Calculated mean nearest-neighbour distance and formation energy for crystals that contain titanium

This table holds calculated mean nearest-neighbour distance and formation energy for 6 crystals that contain titanium. The method was PET-OMAD-S, run in UPET. The mean atomic mass is not a calculated result. It follows directly from the formula.

```
crystal            mean atomic mass (u)  mean nearest-neighbour distance (Å)  formation energy (eV/atom)
HfTiN2 (C2/m)                      63.6                                 2.15                       -1.93
TiTaC2 (I4_1/amd)                  63.2                                 2.17                       -0.89
TiTaAlC (P-6m2)                    67.0                                 2.30                       -0.71
Ti3MoSi8 (P2/m)                    38.7                                 2.61                       -0.51
TiNbMo2 (Cmmm)                     83.2                                 2.69                       -0.07
Ti2Pd (I4/mmm)                     67.4                                 2.71                       -0.47
```

Crystals with a higher formation energy tend to have a larger mean nearest-neighbour distance as well. The rule is not strict. Compare TiNbMo2 and Ti2Pd. TiNbMo2 has the higher formation energy, -0.07 eV/atom against -0.47 eV/atom. But its mean nearest-neighbour distance, 2.69 Å, is smaller than the 2.71 Å of Ti2Pd. Ti2Pd has the largest mean nearest-neighbour distance in the table, at 2.71 Å. HfTiN2 has the smallest mean nearest-neighbour distance, at 2.15 Å.